Calculations with PBE+U, performed in VASP, yield the net spin moment per atom and band gap of the 7 crystals that contain yttrium listed below. The structures used here are those obtained earlier by relaxation with PBE. The mean atomic mass is determined by the formula alone and requires no calculation.

| crystal | net moment per atom (μB) | mean atomic mass (u) | band gap (eV) |
|---|---|---|---|
| YMn2O4 (R-3m) | 1.3 | 38 | 0.000 |
| Y2Mn2N3Cl3 (P-6m2) | 0.8 | 44 | 0.000 |
| YMn2O4 (I4_1/a) | 1.0 | 38 | 0.000 |
| YMn2O4 (C2/c) | 1.3 | 38 | 1.198 |
| Y2AlFeO6 (Fm-3m) | 0.5 | 36 | 1.934 |
| YFeO3 (R-3c) | 0.0 | 39 | 2.960 |
| YCrO3 (R-3c) | 0.0 | 38 | 3.233 |

A larger band gap goes, as a rule, with a smaller net spin moment per atom. A counterexample is provided by YMn2O4 (C2/c) and Y2Mn2N3Cl3. The band gap is 1.198 eV for YMn2O4 (C2/c) and 0.000 eV for Y2Mn2N3Cl3, so that of YMn2O4 (C2/c) is larger. The net spin moment per atom is 1.3 μB for YMn2O4 (C2/c) and 0.8 μB for Y2Mn2N3Cl3, so that of YMn2O4 (C2/c) is larger. The mean band gap is 0.299 eV over the 4 crystals that contain manganese and 2.709 eV over the remaining ones.